# Surface energy and band gap of films that contain zinc, calculated values

Here are the surface energy and band gap of 13 films that contain zinc. None of these values is taken from experiment: each comes from my own PBE calculation in VASP.

| crystal | crystal structure | film | surface energy (J/m²) | band gap (eV) |
|---|---|---|---|---|
| Zn2AlNi3(101) | P4/mmm | 8.0 Å | 1.8 | 0.0 |
| ZnO(110) | rock salt | 13.8 Å | 1.4 | 0.0 |
| Zn2NiCu(110) | P4/mmm | 7.7 Å | 1.3 | 0.0 |
| ZnAl2Ni(100) | P2_1/m | 6.2 Å | 1.1 | 0.0 |
| ZnAu(110) | CsCl type | 13.5 Å | 0.7 | 0.0 |
| LaZnSbO(100) | P4/nmm | 4.2 Å | 0.5 | 0.6 |
| ZnCdO2(110) | P4/mmm | 4.6 Å | 0.4 | 0.0 |
| CaZnF4(001) | I4_1/a | 8.4 Å | 0.4 | 5.0 |
| Zn4CdSeS4(11-20) | R3m | 5.9 Å | 0.3 | 2.2 |
| ZnCd2Se3(100) | I-4m2 | 6.4 Å | 0.3 | 1.5 |
| ZnPb(110) | CsCl type | 7.8 Å | 0.3 | 0.0 |
| Zn4CdSe4S(100) | Imm2 | 4.1 Å | 0.2 | 2.3 |
| ZnSiO3(100) | C2/m | 5.9 Å | −0.4 | 3.0 |

Crystals with a higher surface energy mostly have a smaller band gap. One counterexample is LaZnSbO(100) compared with ZnPb(110). Its surface energy is higher (0.5 J/m² versus 0.3 J/m²), while its band gap is larger (0.6 eV versus 0.0 eV). I find the highest surface energy for Zn2AlNi3(101) (1.8 J/m²) and the lowest for ZnSiO3(100) (−0.4 J/m²).